Here we look at 9 point defects in crystals that contain phosphorus. For each one, PBE calculations in VASP gave the maximum shift of a host atom and outward shift of the neighbours shown in the table.

| crystal | crystal structure | defect | max. shift of a host atom (Å) | mean outward shift of neighbours (Å) |
|---|---|---|---|---|
| B4SbP3 | P-43m | B vacancy, cell of 31 atoms | 0.54 | -0.065 |
| Ga3PO7 | R3m | O vacancy (2-fold site), cell of 32 atoms | 0.49 | -0.232 |
| GaIn2As2P | P3m1 | P vacancy, cell of 23 atoms | 0.22 | -0.091 |
| Al3PN2 | Imm2 | N vacancy, cell of 29 atoms | 0.20 | 0.015 |
| Ga2In4As3P3 | Cm | In-on-P antisite (site 2 of 3), cell of 24 atoms | 0.23 | 0.181 |
| Al4GaP5 | R3m | P-on-Al antisite (site 2 of 4), cell of 30 atoms | 0.06 | 0.037 |
| Ga3In3As5P | P3m1 | Ga-on-In antisite (site 1 of 3), cell of 36 atoms | 0.15 | -0.137 |
| Na2Re2AsP | P4mm | Na vacancy (next to 1 As, 4 Na, 4 P and 4 Re), +3% biaxial strain in the (001) plane, cell of 23 atoms | 0.10 | -0.040 |
| BaCd2P2 | P-3m1 | Cd vacancy, cell of 29 atoms | 0.20 | 0.073 |

The maximum shift of a host atom ranges from 0.06 Å for the P-on-Al antisite in Al4GaP5 up to 0.54 Å for the B vacancy in B4SbP3. The outward shift of the neighbours does not follow the maximum shift of a host atom in any clear way here.